### Values of mean nearest-neighbour distance and surface energy calculated for films with (11-20) faces

For 10 films with (11-20) faces, the mean nearest-neighbour distance and surface energy given below were calculated with MACE-MPA-0 in MACE.

```
crystal             crystal structure   film  mean nearest-neighbour distance (Å)  surface energy (J/m²)
GaInSb2(11-20)                    R3m  9.1 Å                                2.715                    0.4
GaInAsN(11-20)                   P3m1  3.8 Å                                2.065                    0.4
Al3Ga2Sb4As(11-20)                R3m  6.4 Å                                2.592                    0.5
AlIn2SbAs2(11-20)                P3m1  6.5 Å                                2.583                    0.5
GaAs(11-20)                  wurtzite  8.0 Å                                2.463                    0.5
CuBi(11-20)                 NiAs type  4.4 Å                                2.624                    0.5
Ni2SbAs(11-20)                  P-6m2  3.8 Å                                2.371                    0.7
InNiCu(11-20)                    P3m1  4.2 Å                                2.573                    0.9
Al5Ni2(11-20)                    R-3m  4.2 Å                                2.473                    1.3
TaCu(11-20)                      R-3m  5.6 Å                                2.630                    1.8
```

Between the surface energy and the mean nearest-neighbour distance of these crystals there is no clear connection. The 4 crystals that contain gallium have a mean surface energy of 0.5 J/m², the others one of 0.9 J/m².